The table lists the band gap and mean nearest-neighbour distance of 15 crystals that contain oxygen, calculated with PBE in VASP.

| crystal | structure | band gap (eV) | mean nearest-neighbour distance (Å) |
|---|---|---|---|
| KCuH2O2 | Amm2 | 0.00 | 1.407 |
| GdGa3B4O12 | R32 | 2.69 | 1.520 |
| Mg2WMoO8 | C2 | 3.34 | 1.860 |
| WGeO4 | Pnna | 1.43 | 1.879 |
| MgAl4CuO8 | F-43m | 0.00 | 1.937 |
| RuO2 | rutile | 0.00 | 1.955 |
| MgSb2O6 | Cmmm | 0.23 | 1.982 |
| LaTiAl2O6 | P4/mmm | 0.00 | 1.991 |
| Mg2Ga3InO8 | R-3m | 2.53 | 2.025 |
| RbLaMgMoO6 | F-43m | 1.97 | 2.124 |
| Sr2SnO4 | I4/mmm | 2.55 | 2.166 |
| BaCaSn2O6 | Imm2 | 1.44 | 2.179 |
| Sr2NbSnO6 | Fm-3m | 0.00 | 2.205 |
| Ba3Zr2SnO9 | Cmmm | 3.48 | 2.276 |
| Na2Sb2SeO3 | Imm2 | 1.06 | 2.299 |

No clear relation between the band gap and the mean nearest-neighbour distance can be seen in this table.